What this table holds is the ionisation energy and electron affinity of 13 single layers. None of it is measured: every value comes from LDA calculations run in VASP 6.6.1.

| crystal | ionisation energy (eV) | electron affinity (eV) |
|---|---|---|
| TaVGeS6 | 5.8 | 5.565 |
| Sc2SnTe4 | 5.1 | 4.783 |
| MoSe2 | 5.6 | 3.960 |
| HgI2 | 6.2 | 4.312 |
| LiHO | 5.2 | 1.302 |
| PbSe | 4.5 | 3.457 |
| Hf2TiSe3S3 | 5.6 | 5.536 |
| Zr2Se3S | 6.6 | 5.817 |
| ZrSn2Se6 | 6.0 | 5.793 |
| WTe2 | 5.0 | 3.735 |
| W3MoS8 | 6.0 | 4.097 |
| Sb2TeSe2 | 5.6 | 4.864 |
| Ge4Se3S | 4.4 | 3.553 |

Zr2Se3S comes out with the highest ionisation energy in the table, 6.6 eV, while Ge4Se3S has the lowest, 4.4 eV. Looking across the table, a larger electron affinity tends to come with a higher ionisation energy. The tendency does not hold for every pair. Hf2TiSe3S3 has the larger electron affinity (5.536 eV against 4.097 eV for W3MoS8), yet its ionisation energy of 5.6 eV is lower than that of W3MoS8, at 6.0 eV.